For 8 point defects in crystals that contain indium, the table shows maximum gap near the Fermi level and maximum shift of a host atom. These are results of r2SCAN calculations run in the unnamed plane-wave code.

```json
[
  {"crystal": "InN", "crystal structure": "rock salt", "defect": "H interstitial, cell of 33 atoms", "max. gap near the Fermi level (eV)": 0.3, "max. shift of a host atom (Å)": 0.265},
  {"crystal": "YSc5In2N8", "crystal structure": "R3m", "defect": "Cu interstitial, cell of 49 atoms", "max. gap near the Fermi level (eV)": 1.0, "max. shift of a host atom (Å)": 0.399},
  {"crystal": "ScAl2InO6", "crystal structure": "R3", "defect": "Al-on-Sc antisite, cell of 40 atoms", "max. gap near the Fermi level (eV)": 4.1, "max. shift of a host atom (Å)": 0.188},
  {"crystal": "AlIn3P4", "crystal structure": "P-43m", "defect": "Al-on-In antisite, cell of 32 atoms", "max. gap near the Fermi level (eV)": 1.7, "max. shift of a host atom (Å)": 0.145},
  {"crystal": "Al3Ga2InN6", "crystal structure": "Pm", "defect": "Al vacancy (site 2 of 3), cell of 23 atoms", "max. gap near the Fermi level (eV)": 0.6, "max. shift of a host atom (Å)": 0.291},
  {"crystal": "GaIn2P3", "crystal structure": "P3m1", "defect": "Ga-on-In antisite (site 1 of 4), cell of 36 atoms", "max. gap near the Fermi level (eV)": 1.0, "max. shift of a host atom (Å)": 0.172},
  {"crystal": "AlGaInSb2P", "crystal structure": "C222_1", "defect": "Ga vacancy, cell of 23 atoms", "max. gap near the Fermi level (eV)": 0.4, "max. shift of a host atom (Å)": 0.336},
  {"crystal": "In2SnTe", "crystal structure": "I-42d", "defect": "In vacancy, cell of 31 atoms", "max. gap near the Fermi level (eV)": 0.2, "max. shift of a host atom (Å)": 0.826}
]
```

A larger maximum shift of a host atom tends to go with a smaller maximum gap near the Fermi level, though not in every case. One exception: the Cu interstitial in YSc5In2N8 has a larger maximum shift of a host atom than the H interstitial in InN, 0.399 Å against 0.265 Å, but a larger maximum gap near the Fermi level, 1.0 eV against 0.3 eV. The In vacancy in In2SnTe has the largest maximum shift of a host atom in the table, at 0.826 Å, and the Al-on-In antisite in AlIn3P4 the smallest, at 0.145 Å.